### Crystals that contain gallium compared by volume per atom, density, formation energy and band gap

The following table gives calculated values of volume per atom, density, formation energy and band gap for 8 crystals that contain gallium. All values were obtained with PBEsol in ABINIT. It is generally found that PBEsol yields band gaps smaller than those measured.

| crystal | structure | volume per atom (Å³) | density (g/cm³) | formation energy (eV/atom) | band gap (eV) |
|---|---|---|---|---|---|
| GaInSbAs | Pmn2_1 | 28.19 | 5.614 | -0.1351 | 0.000 |
| Ga3InSb4 | P3m1 | 30.04 | 5.604 | -0.0824 | 0.000 |
| GaInAsP | Pmn2_1 | 23.98 | 5.029 | -0.2643 | 0.452 |
| Sc3AlGa4P8 | Fmm2 | 22.14 | 3.228 | -0.5697 | 1.046 |
| AlGa3S6 | R3 | 17.74 | 4.011 | -0.7152 | 1.081 |
| Ga4SeS3 | Pm | 22.97 | 4.102 | -0.5604 | 1.645 |
| YGaAs2 | P-4m2 | 27.68 | 4.627 | -0.4823 | 0.000 |
| Li3Al2GaO6 | C2/m | 8.29 | 4.013 | -2.5488 | 5.232 |

Crystals with a higher density tend, on the whole, to have a higher formation energy as well. Li3Al2GaO6 departs from this trend. Its density is higher than that of Sc3AlGa4P8 (4.013 g/cm³ against 3.228 g/cm³), yet its formation energy is lower (-2.5488 eV/atom against -0.5697 eV/atom).